**Crystals of space group P-3m1 that contain tin: density of states near the Fermi level and lattice parameter a**

For 17 crystals of space group P-3m1 that contain tin we calculated density of states near the Fermi level and lattice parameter a with PBEsol, using SIESTA, and collected the results in the table.

| crystal | DOS within 0.2 eV of the Fermi level (states/eV per atom) | a (Å) |
|---|---|---|
| NiCuSn2 | 0.399 | 4.03 |
| Y3Mg2Sn | 0.739 | 5.26 |
| GeSn | 0.227 | 4.33 |
| Cd2SnSe3 | 0.089 | 4.10 |
| SnP | 0.199 | 4.12 |
| AuPdSn2 | 0.358 | 4.20 |
| Cu3AuSn4 | 0.321 | 4.18 |
| CuAu3Sn4 | 0.348 | 4.32 |
| Ge2Sn | 0.055 | 4.26 |
| CuAg3Sn4 | 0.368 | 4.30 |
| In4Au3Sn2 | 0.344 | 4.68 |
| CoPdSn2 | 0.597 | 3.96 |
| Ge2SnTe2Se | 0.021 | 4.22 |
| AuPtSn2 | 0.438 | 4.24 |
| Au3Sn2Sb4 | 0.393 | 4.76 |
| NiAgSn2 | 0.422 | 4.10 |
| NiAuSn2 | 0.448 | 4.12 |

- In this table, the lattice parameter a and the density of states near the Fermi level are not related in any clear way.
- Compare Cd2SnSe3 and NiAuSn2. Their lattice parameters a are nearly equal (4.10 Å against 4.12 Å), yet the density of states near the Fermi level of Cd2SnSe3 is 0.089 states/eV per atom and that of NiAuSn2 is 0.448 states/eV per atom.
- Replacing one element by its heavier group neighbours, as in NiCuSn2 4.03 Å, NiAgSn2 4.10 Å, NiAuSn2 4.12 Å, increases the lattice parameter a each time.
- For the lattice parameter a, the two ends of the table are CoPdSn2 at 3.96 Å and Y3Mg2Sn at 5.26 Å.